For 9 crystals that contain lanthanum, birefringence, band gap, minimum optical phonon frequency and effective hole mass were calculated with LDA using VASP. The results are listed below.

| crystal | structure | birefringence, extraordinary less ordinary index | band gap (eV) | min. optical phonon at Γ (cm⁻¹) | hole mass (mₑ) |
|---|---|---|---|---|---|
| NaLaO2 | R-3m | -0.258 | 4.06 | 108.38 | 1.2 |
| KLaO2 | R-3m | -0.210 | 3.58 | 95.10 | 1.5 |
| RbLaO2 | R-3m | -0.163 | 3.17 | 65.76 | 1.1 |
| La2YAlO6 | R-3 | -0.107 | 4.32 | 75.45 | 1.4 |
| LaScO3 | P3m1 | -0.053 | 3.52 | 140.44 | 2.1 |
| LaScAl2O6 | R32 | -0.042 | 3.75 | -208.29 | 1.0 |
| LaLuAl2O6 | R32 | -0.041 | 4.89 | -132.47 | 0.9 |
| LaYAl2O6 | R32 | -0.035 | 4.49 | -91.46 | 1.0 |
| LaAl2BiO6 | R32 | 0.033 | 2.75 | -78.66 | 1.7 |

Crystals with a higher minimum optical phonon frequency mostly have a larger effective hole mass as well. Compare NaLaO2 and LaAl2BiO6: NaLaO2 has the higher minimum optical phonon frequency (108.38 cm⁻¹, -78.66 cm⁻¹), yet its effective hole mass of 1.2 mₑ is smaller than that of LaAl2BiO6, 1.7 mₑ. Of all entries, LaScO3 shows the highest minimum optical phonon frequency and LaScAl2O6 the lowest: 140.44 cm⁻¹ against -208.29 cm⁻¹. Imaginary phonon frequencies appear in the table with a negative sign. One such frequency is enough to show that this form of the structure is not stable.